### Calculated density, Young's modulus and minimum optical phonon frequency of crystals that contain cadmium

For 8 crystals that contain cadmium, I calculated the density, Young's modulus and minimum optical phonon frequency with MACE-MPA-0 as implemented in MACE 0.3.16. The results are collected in the following table. Note on the mean atomic mass: it follows from the formula and does not depend on the calculations.

\begin{tabular}{lrrrr}
\hline
crystal & density (g/cm³) & Young's modulus (GPa) & min. optical phonon at Γ (cm⁻¹) & mean atomic mass (u) \\
\hline
MgCd3HgTe5 (Imm2) & 5.5 & 33 & 25.0 & 120 \\
Cd2Ge2Sb3P (C2) & 5.3 & 34 & 31.7 & 96 \\
Mn2ZnCdTe4 (Pm) & 5.0 & 35 & 28.6 & 100 \\
CdHgC2O6 (R-3) & 5.8 & 52 & 67.2 & 43 \\
MgCd2CoO4 (P3m1) & 5.3 & 73 & 37.0 & 47 \\
Zn4CdO5 (Cm) & 5.7 & 94 & 63.8 & 45 \\
Li2Mn3CdO8 (R-3m) & 4.2 & 118 & 91.2 & 30 \\
CdCoPt2O4 (P2/m) & 10.4 & 141 & 54.6 & 78 \\
\hline
\end{tabular}

Of the crystals in the table, Li2Mn3CdO8 has the highest minimum optical phonon frequency (91.2 cm⁻¹) and MgCd3HgTe5 the lowest (25.0 cm⁻¹). As a rule, though with some exceptions, I find a lower minimum optical phonon frequency for crystals whose mean atomic mass is higher. The tendency does not hold for CdCoPt2O4 and MgCd2CoO4. The mean atomic mass of CdCoPt2O4 is higher (78 u, against 47 u for MgCd2CoO4). Its minimum optical phonon frequency is higher (54.6 cm⁻¹, against 37.0 cm⁻¹).